**Table: volume per atom and density for crystals of space group P-6m2**

The table below lists the volume per atom and density of 9 crystals of space group P-6m2, which I calculated with PBE in the unnamed plane-wave code. Unlike the other values, the mean atomic mass follows from the chemical formula and not from the calculations.

```
crystal  mean atomic mass (u)  volume per atom (Å³)  density (g/cm³)
MgH6                        4                   8.5              0.9
ZrAl5N6                    26                   9.5              4.5
AlNi3                      51                  11.6              7.2
AlCu5                      57                  12.5              7.6
Zn5O                       57                  13.9              6.9
Al2Cu                      39                  14.8              4.4
Nb5N                       80                  18.0              7.3
BaZrO3                     55                  23.4              3.9
NaInSe                     72                  42.7              2.8
```

The volume per atom ranges from 8.5 Å³ for MgH6 up to 42.7 Å³ for NaInSe. As a rough rule, the larger the volume per atom, the higher the mean atomic mass, with some exceptions. I would point to Al2Cu and AlCu5 as a case that goes against this. Although Al2Cu has the larger volume per atom (14.8 Å³, compared with 12.5 Å³), its mean atomic mass (39 u) is lower than that of AlCu5 (57 u). Among the 4 crystals that contain aluminium, the volume per atom averages 12.1 Å³. Among the others it averages 21.3 Å³.